Crystals with the Heusler structure, calculated mean nearest-neighbour distance, Fermi velocity and density of states near the Fermi level

Below are 8 crystals with the Heusler structure with their mean nearest-neighbour distance, Fermi velocity and density of states near the Fermi level. All values were calculated with LDA using SIESTA.

```
crystal  mean nearest-neighbour distance (Å)  mean Fermi velocity (×10⁵ m/s)  DOS within 0.2 eV of the Fermi level (states/eV per atom)
Li2CdGe                                 2.70                            9.13                                                      0.309
LiNi2Sn                                 2.54                            5.53                                                      0.584
Li2CdPb                                 2.87                           10.99                                                      0.304
ScAlPd2                                 2.71                            6.37                                                      0.467
MgZnNi2                                 2.48                            4.70                                                      0.553
ScAlCu2                                 2.62                            5.71                                                      0.373
Li2CdSn                                 2.81                            9.91                                                      0.307
Li2CdSi                                 2.67                            8.55                                                      0.314
```

The largest mean nearest-neighbour distance in the table belongs to Li2CdPb (2.87 Å), the smallest to MgZnNi2 (2.48 Å). On the whole, sorting by mean nearest-neighbour distance also sorts by Fermi velocity, with some departures. Compare ScAlPd2 with Li2CdGe: mean nearest-neighbour distance 2.71 Å against 2.70 Å, Fermi velocity 6.37 ×10⁵ m/s against 9.13 ×10⁵ m/s. The mean nearest-neighbour distance of ScAlPd2 is larger, yet its Fermi velocity is lower. Replacing one element by the next one down its group raises the mean nearest-neighbour distance each time: Li2CdSi 2.67 Å, Li2CdGe 2.70 Å, Li2CdSn 2.81 Å, Li2CdPb 2.87 Å. Nearly equal mean nearest-neighbour distance does not mean nearly equal Fermi velocity. For Li2CdGe and ScAlPd2 the mean nearest-neighbour distance is 2.70 Å and 2.71 Å, the Fermi velocity 9.13 ×10⁵ m/s and 6.37 ×10⁵ m/s.